This section looks at 12 crystals that contain iron. For each of them, the longitudinal speed of sound, Debye temperature and formation energy were calculated with WC, using SIESTA 5.4.2.

```json
[
  {"crystal": "FeSi (P2_13)", "longitudinal speed of sound (km/s)": 7.9, "elastic Debye temperature (K)": 685, "formation energy (eV/atom)": -0.575},
  {"crystal": "FeSi (CsCl type)", "longitudinal speed of sound (km/s)": 7.8, "elastic Debye temperature (K)": 652, "formation energy (eV/atom)": -0.565},
  {"crystal": "FeRuS4 (P2/m)", "longitudinal speed of sound (km/s)": 7.8, "elastic Debye temperature (K)": 639, "formation energy (eV/atom)": -0.805},
  {"crystal": "FeRuSe4 (P2/m)", "longitudinal speed of sound (km/s)": 5.9, "elastic Debye temperature (K)": 440, "formation energy (eV/atom)": -0.377},
  {"crystal": "FeRh (CsCl type)", "longitudinal speed of sound (km/s)": 5.8, "elastic Debye temperature (K)": 416, "formation energy (eV/atom)": -0.031},
  {"crystal": "AlFeBi2O6 (R3)", "longitudinal speed of sound (km/s)": 5.2, "elastic Debye temperature (K)": 414, "formation energy (eV/atom)": -1.826},
  {"crystal": "NbFeSb (half-Heusler)", "longitudinal speed of sound (km/s)": 5.8, "elastic Debye temperature (K)": 399, "formation energy (eV/atom)": -0.322},
  {"crystal": "TaFe3 (Fm-3m)", "longitudinal speed of sound (km/s)": 5.5, "elastic Debye temperature (K)": 394, "formation energy (eV/atom)": -0.113},
  {"crystal": "TaFeSb (half-Heusler)", "longitudinal speed of sound (km/s)": 5.3, "elastic Debye temperature (K)": 375, "formation energy (eV/atom)": -0.263},
  {"crystal": "VFeSb (half-Heusler)", "longitudinal speed of sound (km/s)": 5.5, "elastic Debye temperature (K)": 333, "formation energy (eV/atom)": -0.168},
  {"crystal": "Fe3Au (Cu3Au type)", "longitudinal speed of sound (km/s)": 4.7, "elastic Debye temperature (K)": 308, "formation energy (eV/atom)": 0.166},
  {"crystal": "FeAu3 (Cu3Au type)", "longitudinal speed of sound (km/s)": 3.3, "elastic Debye temperature (K)": 99, "formation energy (eV/atom)": 0.223}
]
```

On the whole, the formation energy tends to be lower where the Debye temperature is higher. An exception is FeSi (CsCl type): its Debye temperature is higher than that of AlFeBi2O6 (652 K against 414 K), yet its formation energy is higher (-0.565 eV/atom against -1.826 eV/atom). The series VFeSb -0.168 eV/atom, NbFeSb -0.322 eV/atom, TaFeSb -0.263 eV/atom changes only one element, which moves down a group of the periodic table. The formation energy does not change in a single direction along it. Of the crystals in the table, FeAu3 has the highest formation energy, at 0.223 eV/atom, and AlFeBi2O6 has the lowest formation energy, at -1.826 eV/atom.